# Reading a table of crystals that contain germanium: longitudinal speed of sound and birefringence

The longitudinal speed of sound and birefringence of 12 crystals that contain germanium appear in the table that follows. They come from calculations with PBEsol, carried out in Quantum ESPRESSO.

| crystal | structure | longitudinal speed of sound (km/s) | birefringence, extraordinary less ordinary index |
|---|---|---|---|
| MgGeN2 | I-42d | 7.690 | 0.09 |
| GeO2 | rutile | 8.111 | 0.07 |
| Ge5SnC6 | P31m | 7.670 | 0.06 |
| GeSiC2 | R3m | 9.204 | 0.02 |
| GeO2 | I4_1/amd | 7.403 | 0.01 |
| HfPdGe | half-Heusler | 4.651 | 0.00 |
| Ge2SiN4 | spinel | 9.514 | 0.00 |
| TiPdGe | half-Heusler | 5.501 | 0.00 |
| Si4GePbN8 | F-43m | 8.586 | 0.00 |
| GeO2 | P4_12_12 | 3.559 | -0.01 |
| MgAl2GeN4 | I-4 | 9.021 | -0.01 |
| MgGeN2 | R-3m | 8.556 | -0.20 |

Of all the crystals listed, Ge2SiN4 has the highest longitudinal speed of sound (9.514 km/s) and GeO2 (P4_12_12) the lowest (3.559 km/s). No clear tendency links the longitudinal speeds of sound to the birefringences of these crystals. Taking the 3 crystals that contain silicon on their own, we find a mean longitudinal speed of sound of 9.101 km/s. For the remainder the mean is 6.907 km/s.